# Calculated band gap and mean nearest-neighbour distance of single layers that contain antimony

PBEsol calculations in SIESTA 5.4.2 give the band gap and mean nearest-neighbour distance of the 9 single layers that contain antimony listed here.

```
crystal,band gap (eV),mean nearest-neighbour distance (Å)
Bi3SbTe6,0.90,3.0677
Sb2Te3,0.76,3.0367
BiSb3Te6,0.79,3.0340
ScSbI6,2.21,2.8954
BiSb3Se6,0.63,2.8375
AlSb,0.00,2.8006
BiSb3S6,0.69,2.7008
BSb,0.41,2.1547
Sb2AsPO8,3.13,1.7123
```

At 3.0677 Å, the mean nearest-neighbour distance of Bi3SbTe6 is the largest in the table. At 1.7123 Å, that of Sb2AsPO8 is the smallest. Across this table, band gap and mean nearest-neighbour distance are not clearly related.